I calculated the mean nearest-neighbour distance, density and formation energy for 11 crystals of space group Pm-3m that contain tungsten with PBEsol, using VASP, and list the results below. Unlike the other columns, the mean atomic mass is fixed by the formula.

| crystal | mean nearest-neighbour distance (Å) | density (g/cm³) | mean atomic mass (u) | formation energy (eV/atom) |
|---|---|---|---|---|
| Ti3WC4 | 2.149 | 7.856 | 47 | −0.757 |
| V3WC4 | 2.095 | 8.682 | 48 | −0.374 |
| Nb3WC4 | 2.210 | 9.822 | 64 | −0.433 |
| Hf3WC4 | 2.262 | 13.755 | 96 | −0.744 |
| NbW3C4 | 2.185 | 13.787 | 87 | −0.021 |
| Ta3WC4 | 2.210 | 14.906 | 97 | −0.438 |
| GaW3C | 2.230 | 15.052 | 127 | 0.283 |
| CoNi3W8 | 2.467 | 15.161 | 142 | 0.799 |
| W3SnC | 2.267 | 15.429 | 136 | 0.345 |
| GaW3N | 2.211 | 15.489 | 127 | 0.025 |
| TaW3C4 | 2.185 | 15.522 | 98 | −0.016 |

At the top end of mean nearest-neighbour distance is CoNi3W8 with 2.467 Å. At the bottom end is V3WC4 with 2.095 Å. I see a general tendency for mean atomic mass and mean nearest-neighbour distance to increase together. GaW3N and Hf3WC4 go against this: GaW3N has the higher mean atomic mass of the two (127 u against 96 u), yet its mean nearest-neighbour distance is smaller (2.211 Å against 2.262 Å).